Values of density, elastic constant C33 and elastic constant C13 for crystals that contain aluminium

Calculations with PBEsol in VASP 6.6.1 yield the density, elastic constant C33 and elastic constant C13 of the 9 crystals that contain aluminium in the table.

| crystal | density (g/cm³) | C33 (GPa) | C13 (GPa) |
|---|---|---|---|
| AlIn5P6 (P-4m2) | 4.449 | 97.7 | 54.91 |
| Al2GaInSb4 (P3m1) | 4.948 | 102.8 | 25.51 |
| YAlO3 (P3m1) | 4.606 | 77.6 | 64.74 |
| LuAlGa2O6 (R3) | 7.083 | 271.7 | 107.16 |
| AlSbO4 (I-4) | 3.079 | 31.9 | 13.35 |
| AlCoCu (I4mm) | 7.174 | 205.9 | 151.80 |
| YAlN2 (R3m) | 4.252 | 310.9 | 88.60 |
| AlB3P2N2 (P3m1) | 3.120 | 520.8 | 56.95 |
| InAlN2 (I-42d) | 5.547 | 219.3 | 136.44 |

As a tendency, crystals whose density is higher also have a higher elastic constant C13. An exception is Al2GaInSb4: its density is higher than that of YAlN2 (4.948 g/cm³ against 4.252 g/cm³), yet its elastic constant C13 is lower (25.51 GPa against 88.60 GPa). In the table, the highest density belongs to AlCoCu (7.174 g/cm³) and the lowest density to AlSbO4 (3.079 g/cm³).